Density, density of states near the Fermi level and mean nearest-neighbour distance of crystals of space group P-3m1

This entry collects density, density of states near the Fermi level and mean nearest-neighbour distance of 16 crystals of space group P-3m1. We calculated everything with WC, using SIESTA.

| crystal | density (g/cm³) | DOS within 0.2 eV of the Fermi level (states/eV per atom) | mean nearest-neighbour distance (Å) |
|---|---|---|---|
| Ti2MoN3 | 6.8 | 0.51 | 2.111 |
| ZrCrN2 | 6.8 | 0.34 | 2.153 |
| WMoN2 | 12.8 | 0.44 | 2.171 |
| TiCrAlC | 4.7 | 0.47 | 2.182 |
| Hf2MoN3 | 12.5 | 0.45 | 2.210 |
| Ta2NbC3 | 12.3 | 0.32 | 2.219 |
| Zr2MoN3 | 7.9 | 0.51 | 2.229 |
| Zr2TaN3 | 9.8 | 0.36 | 2.237 |
| Zr2NbN3 | 7.6 | 0.36 | 2.248 |
| Ti4Sn2CN | 6.5 | 0.60 | 2.321 |
| Al3Co2 | 4.9 | 0.79 | 2.411 |
| CoNi2 | 9.4 | 1.17 | 2.444 |
| Al3Pt2 | 9.7 | 0.17 | 2.529 |
| Al3Pd2 | 6.1 | 0.24 | 2.545 |
| Zn3Te2S | 6.5 | 0.31 | 2.704 |
| Cd3Te2S | 7.0 | 0.29 | 2.876 |

The density runs from 4.7 g/cm³ for TiCrAlC up to 12.8 g/cm³ for WMoN2. Sorting by density leaves the mean nearest-neighbour distance column without any clear trend. Where only one element changes down a group, the density goes up every time: Ti2MoN3 6.8 g/cm³, Zr2MoN3 7.9 g/cm³, Hf2MoN3 12.5 g/cm³.